Calculated mean nearest-neighbour distance and effective electron mass of crystals that contain oxygen

For 15 crystals that contain oxygen, the mean nearest-neighbour distance and effective electron mass were computed with PBE, using the unnamed code. The results are given in the table. Calculations of this kind do not tell us whether all of these crystals can actually be made, and some of them exist only on paper.

```
crystal,mean nearest-neighbour distance (Å),electron mass (mₑ)
Ca2GaSbO6 (P4/mmm),2.08,0.216
MgGeSnO5 (Amm2),1.96,0.272
SrZnO2 (Pnma),2.13,0.305
Mg4As2O9 (P-3c1),1.90,0.372
BaSr2MgGe2O8 (P-3m1),1.95,0.383
Be3HgO4 (Amm2),1.67,0.394
Si3Se2O4 (C2),1.78,0.455
Sr3Hf2O7 (I4/mmm),2.20,0.517
BaSrZrHfO6 (P2/m),2.23,0.520
ZnSnBi2O6 (Cm),2.04,0.533
MgRh2O4 (spinel),2.04,0.613
BaSrZrTiO6 (F-43m),2.18,0.631
Ba2ZrTiO6 (P4mm),2.19,0.667
Al2MoO6 (P4_2/mnm),1.90,0.959
NaNbO3 (R3c),2.00,1.073
```

For this set of crystals, the mean nearest-neighbour distance does not follow the effective electron mass in any obvious way. The effective electron mass ranges from 0.216 mₑ for Ca2GaSbO6 to 1.073 mₑ for NaNbO3.